The table below lists the band gap and ionisation energy of 11 single layers. I calculated all values with TPSS in VASP.

```
crystal	band gap (eV)	ionisation energy (eV)
BN	4.8	5.80
AlB3N4	4.3	5.57
AlBN2	3.6	5.34
Al3BN4	3.1	5.35
AlN	3.1	5.33
TiO2	2.8	8.37
NiF2	2.1	7.45
NiCl2	1.5	6.82
NiBr2	1.1	6.20
Sb2Se3	0.6	5.51
NiI2	0.6	5.39
```

Of all the crystals in the table, TiO2 has the highest ionisation energy, 8.37 eV. The lowest ionisation energy, 5.33 eV, belongs to AlN. The band gap tells me little about the ionisation energy here. The two do not seem to be related in any clear way. The 5 crystals that contain nitrogen average 5.48 eV in ionisation energy. The remaining ones average 6.62 eV.